Calculated maximum gap near the Fermi level and substitution energy of 15 tin-doped crystals are collected in the table. All values were obtained with r2SCAN in VASP.

| crystal | crystal structure | defect | max. gap near the Fermi level (eV) | substitution energy (eV) |
|---|---|---|---|---|
| MgTa2O6 | P4_2/mnm | Sn-doped, cell of 36 atoms | 3.6 | 6.8 |
| GaHO2 | Pmn2_1 | Sn-doped, cell of 32 atoms | 3.2 | 3.1 |
| ScGaN2 | P3m1 | Sn-doped, cell of 36 atoms | 2.1 | 2.3 |
| B3BiO6 | C2 | Sn-doped, cell of 40 atoms | 1.9 | 4.8 |
| ZrP2S6 | P4_2/m | Sn-doped, cell of 36 atoms | 1.9 | 1.9 |
| AlAgS2 | P3m1 | Sn-doped, cell of 36 atoms | 1.4 | 2.9 |
| LaInCu2O4 | C2/m | Sn-doped, cell of 32 atoms | 1.3 | 1.2 |
| RuP3 | P-1 | Sn-doped, cell of 48 atoms | 1.0 | 2.7 |
| AlInAs2 | P-4m2 | Sn-doped, cell of 32 atoms | 0.9 | 1.9 |
| Ag2GeS3 | Cmc2_1 | Sn-doped, cell of 36 atoms | 0.8 | 0.0 |
| ScAlN2 | P-3m1 | Sn-doped, cell of 48 atoms | 0.8 | 5.6 |
| InAg2BiS4 | Pmn2_1 | Sn-doped, cell of 32 atoms | 0.7 | 1.3 |
| Al3GaSb2AsP | Pm | Sn-doped, cell of 32 atoms | 0.7 | 1.4 |
| Ga2Ag2TeS3 | C2 | Sn-doped, cell of 32 atoms | 0.6 | 1.7 |
| SiGe | Imm2 | Sn-doped, cell of 32 atoms | 0.6 | 0.5 |

Where the maximum gap near the Fermi level is larger, the substitution energy is usually higher too. The trend does not hold for Sn-doped ZrP2S6 and Sn-doped ScAlN2. Although the maximum gap near the Fermi level of Sn-doped ZrP2S6 is larger (1.9 eV compared with 0.8 eV), its substitution energy is lower, at 1.9 eV against 5.6 eV. Defect energies are for neutral defects, with atoms exchanged with the pure elements.